### Computed distance to the site's neighbours and change in volume per atom for a set of bismuth-doped crystals that contain selenium

What follows is a table of distance to the site's neighbours and change in volume per atom for 16 bismuth-doped crystals that contain selenium, computed with UPET 0.3.1 at the PET-MAD-S 1.6+D3(BJ) level.

| crystal | crystal structure | defect | mean distance to neighbours (Å) | change in volume (%) |
|---|---|---|---|---|
| CdHgSeS | R3m | Bi-doped, −3% biaxial strain in the (0001) plane, cell of 28 atoms | 2.727 | 1.864 |
| CdSe | wurtzite | Bi-doped, cell of 36 atoms | 2.823 | 1.678 |
| ZnSe | I-4m2 | Bi-doped, −1% biaxial strain in the (001) plane, cell of 32 atoms | 2.585 | 1.643 |
| Zr2TiSe3S3 | P3m1 | Bi-doped, cell of 36 atoms | 2.754 | 1.452 |
| Zr2HfSe6 | C2/m | Bi-doped, cell of 36 atoms | 2.861 | 1.396 |
| Pt3Se4S2 | C2/m | Bi-doped, cell of 27 atoms | 2.727 | 1.263 |
| Sn4Se5S3 | Cm | Bi-doped, cell of 24 atoms | 2.784 | 0.924 |
| Zr2HfSe4S2 | P3m1 | Bi-doped, cell of 36 atoms | 3.080 | 0.756 |
| ZrHfSeS3 | P3m1 | Bi-doped, cell of 24 atoms | 3.090 | 0.678 |
| TiSn3SeS7 | P3m1 | Bi-doped, cell of 36 atoms | 2.695 | 0.652 |
| Sn3Se4S2 | P3m1 | Bi-doped, cell of 36 atoms | 2.783 | 0.633 |
| Mo2TeSe2S | P3m1 | Bi-doped, +1.6% biaxial strain in the (0001) plane, cell of 24 atoms | 2.870 | 0.595 |
| MoTeSe | P-6m2 | Bi-doped, cell of 24 atoms | 2.857 | 0.269 |
| Ga2TeSe | R3m | Bi-doped, −1% biaxial strain in the (0001) plane, cell of 28 atoms | 2.653 | 0.181 |
| Mo4Te3Se2S3 | Cm | Bi-doped, cell of 24 atoms | 2.860 | 0.003 |
| ZrSe3 | P2_1/m | Bi-doped, cell of 32 atoms | 2.680 | -0.195 |

No clear trend connects the distance to the site's neighbours with the change in volume per atom here. With distances to the site's neighbours of 2.861 Å and 2.860 Å, Bi-doped Zr2HfSe6 and Bi-doped Mo4Te3Se2S3 are almost alike in this respect, yet their changes in volume per atom differ clearly, at 1.396 % and 0.003 %.